Using MACE-MPA-0 calculations run in MACE, the formation energy, bulk modulus, maximum zone-centre phonon frequency without LO shift and Young's modulus were determined for 9 crystals of three elements. The results are shown below.

| crystal | formation energy (eV/atom) | bulk modulus (GPa) | max. phonon at Γ, no LO shift (cm⁻¹) | Young's modulus (GPa) |
|---|---|---|---|---|
| Al2CuIr (P4/mmm) | −0.58 | 178.9 | 358.40 | 181 |
| TaAlIr2 (P4/mmm) | −0.82 | 272.3 | 307.96 | 324 |
| CoCu6Pt (P-6m2) | 0.04 | 150.0 | 235.09 | 138 |
| Zn2CoTe3 (Imm2) | −0.24 | 43.2 | 199.81 | 51 |
| Ti4CuPd (P4/mmm) | 0.23 | 88.6 | 241.04 | 55 |
| RhIrO4 (Cmmm) | −0.95 | 218.9 | 630.73 | 198 |
| Al2CuB6 (C2/m) | 0.05 | 188.9 | 621.57 | 137 |
| HfMoC (Pnma) | −0.41 | 185.7 | 509.51 | 135 |
| Sc2GaN3 (Immm) | −1.28 | 195.8 | 572.06 | 287 |

The formation energy ranges from −1.28 eV/atom for Sc2GaN3 to 0.23 eV/atom for Ti4CuPd. In these crystals, a higher formation energy generally goes along with a lower Young's modulus. The trend does not hold for every pair. For CoCu6Pt the formation energy is 0.04 eV/atom, higher than the −0.41 eV/atom of HfMoC, but the Young's modulus of CoCu6Pt is 138 GPa, which is higher than the 135 GPa found for HfMoC. For the 4 crystals that contain copper, the formation energy averages −0.06 eV/atom. The remaining entries average −0.74 eV/atom.